**Values of distance to the site's neighbours and substitution energy for a set of germanium-doped crystals that contain aluminium**

Below are the distance to the site's neighbours and substitution energy of 11 germanium-doped crystals that contain aluminium, all calculated with r2SCAN in GPAW.

| crystal | crystal structure | defect | mean distance to neighbours (Å) | substitution energy (eV) |
|---|---|---|---|---|
| CaAlSi | P-6m2 | Ge-doped, cell of 24 atoms | 2.45 | −0.2 |
| AlBSb2 | R3m | Ge-doped, cell of 28 atoms | 2.75 | −0.8 |
| Al2PN | P3m1 | Ge-doped, cell of 36 atoms | 2.35 | 2.6 |
| Al2SbAs | R3m | Ge-doped, cell of 28 atoms | 2.45 | 1.0 |
| Ti3Al | P6_3/mmc | Ge-doped, cell of 24 atoms | 2.83 | −0.6 |
| AlGaSbAs | R3m | Ge-doped, cell of 28 atoms | 2.64 | 1.8 |
| Al3As2P | I-4m2 | Ge-doped, cell of 30 atoms | 2.49 | 2.3 |
| CaAl2 | cubic Laves | Ge-doped, cell of 24 atoms | 2.86 | −0.2 |
| Al2CdS4 | I-4 | Ge-doped, cell of 35 atoms | 2.40 | 3.4 |
| YAl2 | cubic Laves | Ge-doped, cell of 24 atoms | 2.81 | −0.1 |
| GaAlAs2 | P2/m | Ge-doped, cell of 32 atoms | 2.46 | 1.1 |

Where the distance to the site's neighbours is larger, the substitution energy tends to be lower. Against this, Ge-doped AlGaSbAs has a larger distance to the site's neighbours than Ge-doped CaAlSi (2.64 Å against 2.45 Å), while its substitution energy is higher: 1.8 eV against −0.2 eV. Of all the crystals here, Ge-doped Al2CdS4 has the highest substitution energy (3.4 eV) and Ge-doped AlBSb2 the lowest (−0.8 eV).

All defects here are neutral. Their energies refer to atoms exchanged with the pure elements.